# Crystals that contain nickel: mean nearest-neighbour distance, maximum zone-centre phonon frequency without LO shift and minimum optical phonon frequency

The table below lists the mean nearest-neighbour distance, maximum zone-centre phonon frequency without LO shift and minimum optical phonon frequency of 6 crystals that contain nickel, calculated with optB86b-vdW in VASP 6.6.1. The mean atomic mass is not a result of the calculations. It follows directly from the formula.

```
crystal                mean nearest-neighbour distance (Å)  max. phonon at Γ, no LO shift (cm⁻¹)  mean atomic mass (u)  min. optical phonon at Γ (cm⁻¹)
NiAu2Sn (P4/mmm)                                     2.838                                155.26                 142.8                             21.5
NiPt2Sn (P4/mmm)                                     2.783                                193.57                 141.9                             73.0
NiCuPdSn (Pmmm)                                      2.674                                224.96                  86.8                            107.0
Co2NiSn (P4/mmm)                                     2.607                                265.06                  73.8                            105.9
HfNiSi (half-Heusler)                                2.492                                304.72                  88.4                            240.9
Ni2Si (antifluorite)                                 2.291                                393.19                  48.5                            240.7
```

In most cases, the crystal with the higher minimum optical phonon frequency has the smaller mean nearest-neighbour distance. An example that does not fit is NiCuPdSn, whose minimum optical phonon frequency (107.0 cm⁻¹) is higher than that of Co2NiSn (105.9 cm⁻¹), although its mean nearest-neighbour distance (2.674 Å) is larger than that of Co2NiSn (2.607 Å).